For each of 17 crystals of space group Imm2, the table records the volume per atom and density as calculated with PBE+D3(BJ) in VASP.

| crystal | volume per atom (Å³) | density (g/cm³) |
|---|---|---|
| W2TeSe3 | 21.017 | 9.64 |
| In3B5N8 | 10.578 | 5.01 |
| TaMo3Se8 | 20.044 | 7.60 |
| NbReMo2Se8 | 19.907 | 7.67 |
| ReSeS | 18.585 | 8.85 |
| AgS2N | 17.517 | 4.41 |
| B7SbP8 | 16.372 | 2.82 |
| B4PN3 | 10.392 | 2.32 |
| SnSeS | 22.916 | 5.55 |
| B4AsPN2 | 12.661 | 2.90 |
| Ag2Bi2SO3 | 18.113 | 8.18 |
| TaNbMo2S8 | 17.997 | 5.55 |
| WMo3Se8 | 19.772 | 7.72 |
| W3MoS8 | 17.378 | 7.20 |
| AlB3As2N2 | 14.922 | 3.30 |
| WMoTeS3 | 19.229 | 7.25 |
| TiW3Se2S6 | 18.152 | 7.24 |

Crystals with a larger volume per atom tend to have a higher density as well, although the relation is not strict. One exception is SnSeS: its volume per atom of 22.916 Å³ is larger than the 18.113 Å³ of Ag2Bi2SO3, but its density, 5.55 g/cm³, is lower than that of Ag2Bi2SO3, 8.18 g/cm³. The density of a crystal equals its mean atomic mass over its volume per atom. Taking the mass in u and the volume in Å³, the result is converted to g/cm³ by multiplying by 1.6605.